## Net spin moment per atom and formation energy computed for a set of crystals that contain vanadium

The net spin moment per atom and formation energy given here for 10 crystals that contain vanadium are results of WC calculations run in SIESTA. The mean atomic mass is not a result of the calculations but follows from the formula.

| crystal | structure | mean atomic mass (u) | net moment per atom (μB) | formation energy (eV/atom) |
|---|---|---|---|---|
| TiVO4 | Pnc2 | 27 | 0.166 | -2.86 |
| Ti2NbVO8 | C222 | 31 | 0.161 | -2.91 |
| TiNbV2O8 | Pm | 31 | 0.245 | -2.77 |
| TiV2WO8 | Pm | 38 | 0.262 | -2.61 |
| HfVF6 | Fm-3m | 43 | 0.375 | -3.51 |
| Zr2VWO8 | Cmmm | 45 | 0.250 | -2.92 |
| La6TiVO12 | P-62m | 56 | 0.122 | -3.13 |
| Hf3VO8 | C2/m | 60 | 0.083 | -3.38 |
| V2CuSe4 | spinel | 69 | 0.439 | -0.56 |
| NbVSe5 | Cm | 77 | 0.111 | -0.35 |

The table shows no clear relation between the formation energy and the mean atomic mass. For the 7 crystals that contain oxygen, the mean formation energy is -2.94 eV/atom, against -1.47 eV/atom for the rest. The values of formation energy span from -0.35 eV/atom for NbVSe5 down to -3.51 eV/atom for HfVF6.